For 12 crystals that contain caesium we calculated the band gaps with SCAN in GPAW 26.7.0, and the results are in the table below. Before these calculations, all structures were relaxed with PBE. The mean atomic mass in the table comes straight from the formula, not from the calculations.

```
crystal     structure  band gap (eV)  mean atomic mass (u)
Cs2BrCl        P4/mmm          4.944                  95.3
Cs3BrCl2         Immm          4.932                  91.6
CsRbBrCl       P4/mmm          4.856                  83.4
CsRbH2           R-3m          2.852                  55.1
Cs2InTlI4        P2/m          2.819                 136.6
Cs6I4O           R-3c          2.177                 120.1
CsI3             Pnma          2.108                 128.4
Cs2SnPbCl6     P4/mmm          1.692                  80.4
Cs2TlPb3I9      P-3m1          1.650                 148.9
Cs2AgAsCl6      Fm-3m          1.523                  66.1
Cs2SnPbI6      P4/mmm          0.966                 135.3
CsMn2P2        I4/mmm          0.000                  60.9
```

We see no clear connection between the band gap and the mean atomic mass here. The 3 crystals that contain bromine have a mean band gap of 4.911 eV, the others one of 1.754 eV.